## Results for crystals of space group P4mm that contain oxygen: density, volume per atom, band gap and formation energy

Using VASP with PBE, we computed the density, volume per atom, band gap and formation energy of 10 crystals of space group P4mm that contain oxygen. The table gives the values.

| crystal | density (g/cm³) | volume per atom (Å³) | band gap (eV) | formation energy (eV/atom) |
|---|---|---|---|---|
| Sr2TiSnO6 | 5.5 | 13.2 | 2.7 | -2.67 |
| CaTiO3 | 3.5 | 12.8 | 2.3 | -3.12 |
| ZrHfPb2O6 | 8.8 | 14.7 | 2.2 | -2.54 |
| RbNbO3 | 4.4 | 17.0 | 1.6 | -2.53 |
| WSO6 | 5.1 | 12.7 | 1.4 | -1.27 |
| SnPbO3 | 8.7 | 14.3 | 0.9 | -1.37 |
| NaNbAl2O6 | 3.4 | 12.8 | 0.2 | -2.35 |
| Zr2Ge2TeO | 6.9 | 18.9 | 0.0 | -0.99 |
| NiBiO3 | 8.9 | 11.8 | 0.0 | -0.92 |
| AlCuO2 | 4.6 | 11.0 | 0.0 | -1.32 |

The band gap and the formation energy mostly moved in opposite directions: where the band gap was larger, the formation energy was usually lower. An exception to this was found in WSO6 compared with NaNbAl2O6: 1.4 eV against 0.2 eV for the band gap, which is larger for WSO6, but -1.27 eV/atom against -2.35 eV/atom for the formation energy, which is higher for WSO6. Of the crystals in the table, NiBiO3 had the highest formation energy (-0.92 eV/atom) and CaTiO3 the lowest formation energy (-3.12 eV/atom).

Band gaps calculated with PBE are usually smaller than measured ones.